The table lists the band gaps of 12 crystals of space group R3m, calculated with LDA in Quantum ESPRESSO. Relaxation of the structures was done first, with PBE+D3(BJ). Mean atomic mass comes from the formula alone, not from the calculations.

| crystal | band gap (eV) | mean atomic mass (u) |
|---|---|---|
| ScAlO3 | 2.648 | 24.0 |
| Mg2AsI | 0.634 | 62.6 |
| NbSeS | 0.000 | 68.0 |
| GaInSeS | 0.559 | 73.9 |
| NbTeS | 0.000 | 84.2 |
| Sc2Te2Se | 0.352 | 84.8 |
| In2SeS | 0.248 | 85.2 |
| WSeS | 0.772 | 98.3 |
| ZrTeSe | 0.000 | 99.3 |
| LaYGeI2 | 0.188 | 110.8 |
| Sb2Te2Se | 0.184 | 115.5 |
| CdI2 | 2.024 | 122.1 |

In this table, band gap and mean atomic mass show no clear relation.